# Calculated formation energy, density, density of states near the Fermi level and lattice parameter a of crystals of space group Pm-3

The formation energy, density, density of states near the Fermi level and lattice parameter a in this table rest on calculations with PBEsol in VASP 6.6.1 and cover 13 crystals of space group Pm-3.

| crystal | formation energy (eV/atom) | density (g/cm³) | DOS within 0.2 eV of the Fermi level (states/eV per atom) | a (Å) |
|---|---|---|---|---|
| Ti6ZnNi | -0.170 | 5.7 | 1.297 | 4.93 |
| V6FeNi | -0.196 | 7.2 | 0.852 | 4.60 |
| V6FePd | -0.182 | 7.6 | 0.812 | 4.67 |
| Nb6AlGa | -0.205 | 8.1 | 1.381 | 5.13 |
| Nb6AlSb | -0.253 | 8.4 | 1.348 | 5.19 |
| Nb6CoCu | -0.009 | 8.8 | 0.952 | 5.04 |
| V6FePt | -0.336 | 9.0 | 0.722 | 4.68 |
| AlGaMo6 | -0.219 | 9.4 | 0.441 | 4.92 |
| CoCuMo6 | 0.102 | 10.2 | 1.229 | 4.84 |
| PtIrMo6 | -0.106 | 13.2 | 1.206 | 4.95 |
| Ta6SiGe | -0.248 | 14.9 | 1.044 | 5.10 |
| Ta6ZnNi | 0.016 | 15.4 | 1.377 | 5.08 |
| CoPtW6 | 0.083 | 18.7 | 1.108 | 4.94 |

A larger lattice parameter a generally goes along with a higher density of states near the Fermi level in this table, although the trend is not strict. Nb6CoCu runs against this trend. Its lattice parameter a is larger than that of CoCuMo6 (5.04 Å against 4.84 Å), yet its density of states near the Fermi level is lower (0.952 states/eV per atom against 1.229 states/eV per atom). Among the crystals that contain iron, 3 in number, the lattice parameter a averages 4.65 Å. Among the rest it averages 5.01 Å. With lattice parameters a of 4.92 Å and 4.94 Å, AlGaMo6 and CoPtW6 are close in lattice parameter a. Their densities of states near the Fermi level, 0.441 states/eV per atom and 1.108 states/eV per atom, are not. The lattice parameter a climbs steadily along V6FeNi 4.60 Å, V6FePd 4.67 Å, V6FePt 4.68 Å, where a single element descends its group.